The values of Debye temperature and elastic constant C33 in the table come from PET-MAD-S 1.6 calculations in UPET on 12 crystals of space group R-3c.

\begin{tabular}{lrr}
\hline
crystal & elastic Debye temperature (K) & C33 (GPa) \\
\hline
SO3 & 1191.4 & 596 \\
Al2O3 & 1015.1 & 475 \\
SeO3 & 802.6 & 375 \\
MgSiO3 & 669.5 & 158 \\
TeO3 & 600.1 & 280 \\
MgGeO3 & 577.9 & 146 \\
Al2S3 & 571.0 & 191 \\
ScBS3 & 462.9 & 94 \\
WO3 & 386.7 & 213 \\
Al2Se3 & 361.1 & 146 \\
ScBSe3 & 321.6 & 77 \\
Al2Te3 & 223.6 & 98 \\
\hline
\end{tabular}

The table places SO3 at the top in elastic constant C33, with 596 GPa, and ScBSe3 at the bottom, with 77 GPa. A higher Debye temperature tends to go with a higher elastic constant C33 in this set. An exception is MgGeO3, whose Debye temperature of 577.9 K is higher than that of WO3 (386.7 K), while its elastic constant C33, 146 GPa, is lower than that of WO3, 213 GPa. ScBS3 and Al2Se3 likewise break the pattern. ScBS3 shows the higher Debye temperature, 462.9 K compared with 361.1 K, but its elastic constant C33 is lower, at 94 GPa compared with 146 GPa for Al2Se3. The 7 crystals that contain oxygen have a mean elastic constant C33 of 320 GPa, the others one of 121 GPa.